Computed volume per atom and density for crystals of space group I-42d

With SevenNet-l3i5 in SevenNet, the volume per atom and density were calculated for 12 crystals of space group I-42d. The table collects the results. The column for mean atomic mass comes straight from the formula of each crystal, not from the calculations.

| crystal | mean atomic mass (u) | volume per atom (Å³) | density (g/cm³) |
|---|---|---|---|
| MnCdTe2 | 105.6 | 34.21 | 5.13 |
| MgCdTe2 | 98.0 | 35.41 | 4.59 |
| InCuSe2 | 84.1 | 25.39 | 5.50 |
| GaAgSe2 | 83.9 | 25.86 | 5.39 |
| AlAgSe2 | 73.2 | 25.38 | 4.79 |
| LiInSe2 | 69.9 | 27.20 | 4.27 |
| GaInP2 | 61.6 | 23.51 | 4.35 |
| MgGeP2 | 39.7 | 22.58 | 2.92 |
| AlCuS2 | 38.7 | 18.72 | 3.43 |
| BaGeH2O4 | 34.5 | 13.23 | 4.33 |
| SiS2 | 30.7 | 23.31 | 2.19 |
| NaCrN2 | 25.8 | 13.53 | 3.16 |

Of all entries, MgCdTe2 has the largest volume per atom (35.41 Å³) and BaGeH2O4 the smallest (13.23 Å³). Across the table, a larger volume per atom is mostly found in crystals whose mean atomic mass is higher. Not every pair follows this. InCuSe2 has a higher mean atomic mass than LiInSe2, 84.1 u against 69.9 u, yet its volume per atom is smaller: 25.39 Å³ against 27.20 Å³.